Crystals of four elements: density and volume per atom

The following table gives calculated density and volume per atom for 12 crystals of four elements. The calculations used PBE+D3(BJ) and were carried out with GPAW 26.7.0.

| crystal | structure | density (g/cm³) | volume per atom (Å³) |
|---|---|---|---|
| Zr2TiSnS8 | P2/m | 4.0 | 21.0 |
| AlIn2As2P | Cm | 4.8 | 25.4 |
| NbWSn2S8 | Pmm2 | 5.2 | 20.6 |
| Zr4HfSe5S5 | P3m1 | 5.3 | 22.9 |
| In8Te2Se5S | P3m1 | 5.5 | 30.2 |
| ZrPtSe2S2 | Pm | 6.7 | 20.9 |
| W3SnSe2S6 | Pm | 7.3 | 19.3 |
| Hf2TeSe2S | Cm | 7.5 | 25.1 |
| WMoP2Br2 | P-6m2 | 7.7 | 18.0 |
| NbW2MoSe8 | P-6m2 | 8.2 | 20.1 |
| Ta3ReTe4S4 | Pm | 8.8 | 21.5 |
| W3MoTe7S | Pm | 9.2 | 23.6 |

The volume per atom does not follow the density in any evident way within this set. To convert from atomic quantities, divide the mean atomic mass in u by the volume per atom in Å³ and multiply by 1.6605. The result is the density in g/cm³. Of the crystals listed, 3 contain molybdenum. Their mean density is 8.4 g/cm³, against 6.1 g/cm³ for the remainder. Within the table, the density is highest for W3MoTe7S, at 9.2 g/cm³, and lowest for Zr2TiSnS8, at 4.0 g/cm³.